## Crystals of space group Pmc2_1 that contain phosphorus compared by volume per atom, lattice parameter b and lattice parameter c

The table lists 13 crystals of space group Pmc2_1 that contain phosphorus with their volume per atom, lattice parameter b and lattice parameter c. All values come from PBEsol calculations run in Quantum ESPRESSO.

| crystal | volume per atom (Å³) | b (Å) | c (Å) |
|---|---|---|---|
| GaInSbP | 26.64 | 7.306 | 6.895 |
| GaInAsP | 23.87 | 7.048 | 6.669 |
| AlInP2 | 22.69 | 6.919 | 6.571 |
| Al2AsP | 21.62 | 6.809 | 6.458 |
| AlGaAsP | 21.48 | 6.787 | 6.457 |
| GaAlP2 | 20.29 | 6.660 | 6.332 |
| In2PN | 19.86 | 6.640 | 6.259 |
| Ga2PN | 15.29 | 6.078 | 5.743 |
| Al2PN | 14.72 | 6.037 | 5.617 |
| Mn2AsP | 12.62 | 5.901 | 5.272 |
| AlBPN | 11.52 | 5.716 | 5.003 |
| GaBPN | 11.70 | 5.672 | 5.123 |
| B2PN | 8.58 | 5.021 | 4.764 |

In the table, GaInSbP has the largest volume per atom. That value is 26.64 Å³. At the other end sits B2PN, with 8.58 Å³. Rank by lattice parameter c, then rank by volume per atom. The two rankings match completely.